### Crystals of space group P4/mmm that contain oxygen, calculated effective hole mass, effective electron mass and minimum direct gap

Below are calculated values of the effective hole mass, effective electron mass and minimum direct gap for 12 crystals of space group P4/mmm that contain oxygen. The method throughout was PBEsol, run in SIESTA. Before these calculations, all structures were relaxed with r2SCAN.

```
crystal     hole mass (mₑ)  electron mass (mₑ)  minimum direct gap (eV)
BaTiAl2O6            1.789                 0.9                     0.90
Ba2TiPbO6            1.196                 0.3                     1.08
BaSc2ZrO6            0.920                 0.7                     1.31
Sr2ScTaO6            1.454                 0.4                     1.42
BaZrAl2O6            0.787                 0.6                     2.05
BaZrGa2O6            1.149                 0.6                     2.17
ZrTiPb2O6            0.439                 0.3                     2.18
HfSnPb2O6            1.676                 0.3                     2.39
BaHfAl2O6            2.027                 0.5                     2.47
Sr2Zr3SnO9           1.624                 0.9                     2.82
Sr3Hf2SnO9           1.276                 0.4                     3.19
LaLuAl2O6            0.851                 0.5                     3.61
```

For minimum direct gap, the extremes are LaLuAl2O6 at 3.61 eV and BaTiAl2O6 at 0.90 eV, the former being the largest and the latter the smallest in the set. As far as this table goes, knowing the effective electron mass of a crystal tells one little about its minimum direct gap. The minimum direct gap climbs steadily down the group in BaTiAl2O6 0.90 eV, BaZrAl2O6 2.05 eV, BaHfAl2O6 2.47 eV, the rest of the formula staying the same.

Calculations of this kind do not show whether all of these crystals can be made, and some exist only on paper.